### Table of volume per atom, density and formation energy for crystals of space group Cm

Listed below are 8 crystals of space group Cm with their volume per atom, density and formation energy. These are calculated values, obtained with PBEsol in the unnamed code. The mean atomic mass is simply derived from the formula and is not a calculated result.

```
crystal      volume per atom (Å³)  mean atomic mass (u)  density (g/cm³)  formation energy (eV/atom)
HfNb                        19.40                   136             11.6                      0.0606
Ta5CrSi3C3                  13.06                    90             11.4                     -0.3474
ZrHfTi3MoN6                 10.20                    49              8.0                     -1.6355
HfGe5N4O6                   11.28                    43              6.4                     -1.1442
CdCoTeSe                    25.53                    94              6.1                     -0.1014
TiTaNb2O8                   12.89                    45              5.8                     -2.7371
GaIn4Sb3As2                 30.66                   104              5.7                     -0.1076
Ga5SbAs4                    23.75                    77              5.4                     -0.2622
```

The formation energy and the volume per atom tend to rise together: crystals with a higher formation energy mostly show a larger volume per atom. An exception can be seen in HfNb, whose formation energy (0.0606 eV/atom) is higher than that of GaIn4Sb3As2 (-0.1076 eV/atom), while its volume per atom (19.40 Å³) is smaller than that of GaIn4Sb3As2 (30.66 Å³). The 3 crystals that contain hafnium have a mean volume per atom of 13.63 Å³, the others one of 21.18 Å³. The largest volume per atom belongs to GaIn4Sb3As2 (30.66 Å³), and the smallest volume per atom to ZrHfTi3MoN6 (10.20 Å³).